Here we compare 7 crystals that contain cadmium in terms of their effective electron mass and minimum direct gap. The values were computed with TASK, using GPAW. The geometries used here come from an earlier relaxation with PBE. Only the mean atomic mass is not a calculated quantity here. It is determined by the chemical formula.

| crystal | structure | electron mass (mₑ) | minimum direct gap (eV) | mean atomic mass (u) |
|---|---|---|---|---|
| MgCdS2 | R-3m | 0.35 | 3.052 | 50.2 |
| Cd5Pb3Te8 | Cm | 0.34 | 2.039 | 137.8 |
| CaCdAsI | Pmm2 | 0.27 | 2.533 | 88.6 |
| Zn2CdSeS2 | P3m1 | 0.22 | 1.954 | 64.4 |
| Zn3CdO4 | Cm | 0.22 | 1.543 | 46.6 |
| Cd6TeSe2S3 | P3m1 | 0.18 | 1.139 | 88.0 |
| Cd5Hg3Te8 | Cm | 0.08 | 0.881 | 136.5 |

The effective electron mass and the minimum direct gap broadly go together: where the effective electron mass is larger, the minimum direct gap is usually larger as well. The tendency breaks down for Cd5Pb3Te8 and CaCdAsI: Cd5Pb3Te8 has the larger effective electron mass of the two (0.34 mₑ against 0.27 mₑ), yet its minimum direct gap (2.039 eV) is smaller than that of CaCdAsI (2.533 eV).